For this table we calculated the transverse speed of sound, lattice parameter a, elastic constant C11 and Fermi velocity of 6 crystals of the Cu3Au type that contain gold, using PBEsol as implemented in GPAW.

| crystal | transverse speed of sound (km/s) | a (Å) | C11 (GPa) | mean Fermi velocity (×10⁵ m/s) |
|---|---|---|---|---|
| MgAu3 | 1.449 | 4.091 | 170.37 | 10.389 |
| Ti3Au | 1.799 | 4.022 | 183.49 | 1.878 |
| LiAu3 | 1.498 | 4.009 | 157.99 | 8.178 |
| CuAu3 | 1.459 | 3.996 | 200.56 | 8.964 |
| AuPt3 | 1.724 | 3.964 | 308.99 | 4.025 |
| Fe3Au | 2.478 | 3.727 | 240.07 | 3.551 |

The Fermi velocity mostly runs against the transverse speed of sound: when the transverse speed of sound is higher, the Fermi velocity is usually lower. An example that goes the other way: the transverse speed of sound of Fe3Au (2.478 km/s) is higher than that of Ti3Au (1.799 km/s), and still Fe3Au has a higher Fermi velocity, 3.551 ×10⁵ m/s compared with 1.878 ×10⁵ m/s. Of all entries, MgAu3 has the lowest transverse speed of sound and Fe3Au the highest, at 1.449 km/s and 2.478 km/s respectively.